## Point defects in crystals that contain cobalt compared by density of states near the Fermi level and maximum atomic spin moment

Given: the density of states near the Fermi level and maximum atomic spin moment of 10 point defects in crystals that contain cobalt, as calculated with PBE in FLEUR MaX-R8.1. The geometries come from an earlier relaxation with another method, PBEsol.

```
crystal	crystal structure	defect	DOS within 0.4 eV of the Fermi level (states/eV per atom)	max. spin moment of an atom (μB)
Fe3CoNi8	Pmmm	12.5% Al	0.898	2.84
Co2Cu	P-3m1	12.5% Fe	0.864	2.27
Fe2CoNi	Pmmm	25% Ru	1.236	2.20
CoCu2Pt3	P3m1	8.33% Ir	0.761	1.92
Co3Rh	P-6m2	25% Pd	1.041	1.80
Co2NiPt	Pmmm	25% Zn	1.154	1.73
Al3CoNi	R3m	25% Zn	0.712	1.19
NbCo3	Cu3Au type	Nb vacancy, cell of 31 atoms	1.033	1.09
AlCo	R-3m	Ru-doped, cell of 32 atoms	0.906	0.70
Co3PtSi4	R3	25% Ni	0.895	0.43
```

No clear link between density of states near the Fermi level and maximum atomic spin moment appears in these data. Of these, Fe2CoNi with 25% Ru has the highest density of states near the Fermi level (1.236 states/eV per atom) and Al3CoNi with 25% Zn the lowest density of states near the Fermi level (0.712 states/eV per atom).